Calculated values of the formation energies are reported for 18 crystals that contain zirconium. CP2K was used throughout, with PBEsol as the method. The mean atomic mass in the table is not a result of the calculations but follows directly from the chemical formula.

| crystal | structure | formation energy (eV/atom) | mean atomic mass (u) |
|---|---|---|---|
| BaSrZr2O6 | Pmm2 | -3.3676 | 50.34 |
| Zr3TiO8 | Pmm2 | -3.3620 | 37.46 |
| Zr3TiO8 | P-4m2 | -3.3609 | 37.46 |
| Zr3SiO8 | P-4m2 | -3.0340 | 35.81 |
| ZrHfNb2O8 | I-42m | -2.9915 | 48.63 |
| ZrSiO4 | Pmmm | -2.7843 | 30.55 |
| Ca2ZrSnO6 | Pm | -2.6688 | 38.61 |
| ZrWGe2O8 | Cmm2 | -2.1098 | 45.69 |
| ZrHfTiN3 | C2/c | -1.9973 | 59.93 |
| Zr2TiN3 | P2_1/m | -1.9596 | 45.39 |
| ZrNbN2 | R-3m | -1.5974 | 53.04 |
| ZrTaN2 | P-6 | -1.5813 | 75.05 |
| CaZrTe3 | Pnma | -1.1927 | 102.82 |
| Zr2Ta5C7 | C2/m | -0.8203 | 83.66 |
| ZrHfSnSe6 | P3m1 | -0.7598 | 95.81 |
| ZrNi2PdSi4 | Pm | -0.5377 | 53.42 |
| ZrPt6Si6 | P6/mmm | -0.4657 | 110.02 |
| ZrTa3Si8 | Amm2 | -0.4300 | 71.56 |

A tendency for the formation energy to be higher in crystals whose mean atomic mass is higher can be seen in the table. Contrary to this tendency, BaSrZr2O6 has a higher mean atomic mass than ZrSiO4 (50.34 u against 30.55 u), while its formation energy is lower (-3.3676 eV/atom against -2.7843 eV/atom). The formation energy ranges from -3.3676 eV/atom for BaSrZr2O6 to -0.4300 eV/atom for ZrTa3Si8.